**A table of computed formation energy and mean nearest-neighbour distance for crystals that contain aluminium**

Computed values of the formation energy and mean nearest-neighbour distance are given for 15 crystals that contain aluminium. We used PBEsol within VASP.

```
crystal       structure  formation energy (eV/atom)  mean nearest-neighbour distance (Å)
ScAl2In2N5          R3m                      -0.852                               1.9834
La2AlFeO6         Fm-3m                      -2.889                               2.0424
AlMoN2            P-3m1                      -0.884                               2.0536
Cr6AlGa            Pm-3                      -0.080                               2.3347
Al3Ga2InP6           Cm                      -0.437                               2.3700
ScAlP2             P3m1                      -0.682                               2.4118
Al2GaIn2As5         R3m                      -0.289                               2.4882
Al4Ga3Sb5As2        R3m                      -0.139                               2.5787
Ti4Al3Si4Ge          C2                      -0.478                               2.5811
Nb12Al2GaSn        Fm-3                      -0.202                               2.6228
TiNbAl2Cu4         Pmm2                      -0.132                               2.6237
MgAl2AgAu2        P-3m1                      -0.413                               2.6882
Al4Ag3             Amm2                      -0.012                               2.6898
Al3Ag              C2/m                      -0.042                               2.7497
AlIn5Sb6          P-4m2                      -0.067                               2.7899
```

A higher formation energy usually goes with a larger mean nearest-neighbour distance in this set. Compare Cr6AlGa with Ti4Al3Si4Ge. The formation energy is higher for Cr6AlGa (-0.080 eV/atom against -0.478 eV/atom). The mean nearest-neighbour distance is smaller for Cr6AlGa (2.3347 Å against 2.5811 Å). The trend likewise fails for Al4Ga3Sb5As2 and MgAl2AgAu2. With -0.139 eV/atom against -0.413 eV/atom, Al4Ga3Sb5As2 has the higher formation energy. The mean nearest-neighbour distance of Al4Ga3Sb5As2 (2.5787 Å) is still smaller than that of MgAl2AgAu2 (2.6882 Å). Among these crystals, the formation energy is highest for Al4Ag3 (-0.012 eV/atom). It is lowest for La2AlFeO6 (-2.889 eV/atom).